**Crystals that contain aluminium: density of states near the Fermi level and net spin moment per atom**

For 6 crystals that contain aluminium, the density of states near the Fermi level and net spin moment per atom below were computed with r2SCAN using VASP 6.6.1. The column of mean atomic mass is taken from the formula alone.

\begin{tabular}{lrrrr}
\hline
crystal & structure & DOS within 0.2 eV of the Fermi level (states/eV per atom) & net moment per atom (μB) & mean atomic mass (u) \\
\hline
Cr5AlSi4 & P4/mmm & 0.532 & 1.0 & 39.93 \\
Al4Co2Ni & Cm & 0.367 & 0.2 & 40.64 \\
Mn5AlSi4 & P4/mmm & 0.422 & 0.7 & 41.40 \\
Al3Co2Ir & P4/mmm & 0.275 & 0.1 & 65.17 \\
Al3CoNiPt & Amm2 & 0.233 & 0.2 & 65.61 \\
AlGaCo2Cu2Ru2 & P4mm & 0.715 & 0.5 & 67.98 \\
\hline
\end{tabular}

The density of states near the Fermi level ranges from 0.233 states/eV per atom for Al3CoNiPt to 0.715 states/eV per atom for AlGaCo2Cu2Ru2. The density of states near the Fermi level mostly rises with the net spin moment per atom: a larger net spin moment per atom tends to come with a higher density of states near the Fermi level. Cr5AlSi4 goes against this: its net spin moment per atom is larger than that of AlGaCo2Cu2Ru2 (1.0 μB against 0.5 μB), yet its density of states near the Fermi level is lower (0.532 states/eV per atom against 0.715 states/eV per atom).